Computed effective electron masses for selected crystals that contain gallium

For this exercise, the effective electron masses of 15 crystals that contain gallium were calculated with PBEsol, using Quantum ESPRESSO, and collected in the table below. The column for mean atomic mass did not come from the calculations. It was worked out from the formula.

```
crystal       structure  mean atomic mass (u)  electron mass (mₑ)
Al3Ga2InN6           Cm                  34.9                0.24
Ga8As5P3             P2                  64.1                0.06
Al3Ga2In2Sb7      I-4m2                  93.0                0.03
Ga3InB2N6          P3m1                  35.8                0.32
AlGaCu2O4          Pnnm                  36.0                0.54
Sc2Al2GaInN6         C2                  34.4                0.70
ScGa2InS6            R3                  49.2                0.41
Y3Ga2InN6            Cm                  50.4                0.18
ScAl4GaN6            Cm                  25.6                0.29
ScAl2GaO6           R32                  26.5                0.50
Sc2AlGaIn2N6         Cm                  41.7                0.28
Ga6InN7            R-3m                  45.1                0.23
Ga2AsP           Pmn2_1                  61.3                0.16
Ba2Ga2HgO6         R-3m                  64.6                0.21
Ga3InCd2O8         R-3m                  48.3                0.18
```

- On the whole, the mean atomic mass was lower where the effective electron mass was larger.
- Comparing AlGaCu2O4 with ScAl4GaN6 gave a counterexample. The effective electron mass of AlGaCu2O4, 0.54 mₑ, was larger than that of ScAl4GaN6, 0.29 mₑ, whereas its mean atomic mass, 36.0 u, was higher than the 25.6 u found for ScAl4GaN6.
- For the 5 entries that contain scandium, the mean effective electron mass came to 0.44 mₑ, whereas the other entries gave 0.21 mₑ.
- Of all entries, Sc2Al2GaInN6 had the largest effective electron mass (0.70 mₑ) and Al3Ga2In2Sb7 the smallest effective electron mass (0.03 mₑ).